# Point defects in crystals that contain tin: change in volume per atom, distance to the site's neighbours and substitution energy

The numbers below are calculated, not measured: change in volume per atom, distance to the site's neighbours and substitution energy for 11 point defects in crystals that contain tin, obtained with PET-MAD-S 1.6 in UPET.

```
crystal     crystal structure                      defect  change in volume (%)  mean distance to neighbours (Å)  substitution energy (eV)
Cu2HgSnS4               I-42m  Al-doped, cell of 32 atoms                -1.915                           2.2726                    -1.992
SnPb5Te4S2                 Pm  Na-doped, cell of 24 atoms                -0.973                           3.2046                    -1.197
SiGe2Sn                   R3m  Ga-doped, cell of 28 atoms                 0.203                           2.4979                    -0.510
SiSn2Pb                P2_1/m  Ga-doped, cell of 32 atoms                -2.199                           2.6183                    -0.417
SiGeSn                   P3m1  As-doped, cell of 24 atoms                 0.287                           2.6226                    -0.099
Rb4Au7Sn2                R-3m  Cs-doped, cell of 26 atoms                 0.467                           3.9019                    -0.074
GeSn                     R-3m  In-doped, cell of 28 atoms                -0.368                           2.6771                    -0.042
Rb2SnBr6                Fm-3m   K-doped, cell of 36 atoms                -0.443                           3.7681                     0.198
Cu3AuSn4                 P2/m  Bi-doped, cell of 32 atoms                 0.872                           2.8283                     0.270
Si5SnC6                  P3m1   P-doped, cell of 36 atoms                 2.811                           2.1883                     0.681
SiSn2C                  P-4m2  Bi-doped, cell of 32 atoms                 1.119                           2.5242                     1.084
```

On the whole, substitution energy and change in volume per atom rise together here. Where the substitution energy is higher, the change in volume per atom is usually larger as well. For K-doped Rb2SnBr6 and As-doped SiGeSn, the substitution energy is 0.198 eV and -0.099 eV, and the change in volume per atom is -0.443 % and 0.287 %. Here the crystal with the higher substitution energy has the smaller change in volume per atom, against the tendency. Ga-doped SiSn2Pb and Na-doped SnPb5Te4S2 are also an exception. The substitution energy of Ga-doped SiSn2Pb (-0.417 eV) is higher than that of Na-doped SnPb5Te4S2 (-1.197 eV), and still the change in volume per atom of Ga-doped SiSn2Pb (-2.199 %) is smaller than the -0.973 % of Na-doped SnPb5Te4S2. In this set, Bi-doped SiSn2C has the highest substitution energy, 1.084 eV, and Al-doped Cu2HgSnS4 the lowest, -1.992 eV. The defects are neutral, and their energies are for atoms exchanged with the pure elements.